**Survey of elastic constant C12 and elastic constant C44 across crystals that contain nitrogen**

The table below lists the elastic constant C12 and elastic constant C44 of 11 crystals that contain nitrogen, calculated with PBEsol in VASP.

| crystal | structure | C12 (GPa) | C44 (GPa) |
|---|---|---|---|
| AgNO3 | R3m | 68.69 | 1.5 |
| Mg2Sc6N | Fm-3m | 49.70 | 61.1 |
| NaNbN2 | R-3m | 82.98 | 54.9 |
| AlGaIn2N4 | P3m1 | 108.04 | 58.5 |
| Al2GaBN4 | I-4 | 162.27 | 202.0 |
| HfV5N6 | P-6m2 | 189.07 | 172.5 |
| Al2Ga3InN6 | R3 | 125.86 | 85.8 |
| Sc3Al2InN6 | P3m1 | 131.56 | 133.5 |
| In4AsP2N | R3m | 47.93 | 25.5 |
| Ti2MoCN2 | I4/mmm | 267.10 | 143.9 |
| Sc2InN3 | P3m1 | 115.42 | 37.4 |

- Crystals with a higher elastic constant C12 tend to have a higher elastic constant C44 as well, although the trend is not without exceptions.
- Sc2InN3 and Mg2Sc6N go against this tendency. Sc2InN3 has the higher elastic constant C12 of the two (115.42 GPa against 49.70 GPa). Yet its elastic constant C44 is lower: 37.4 GPa against 61.1 GPa.
- Among the crystals in the table, Al2GaBN4 has the highest elastic constant C44, at 202.0 GPa, and AgNO3 has the lowest elastic constant C44, at 1.5 GPa.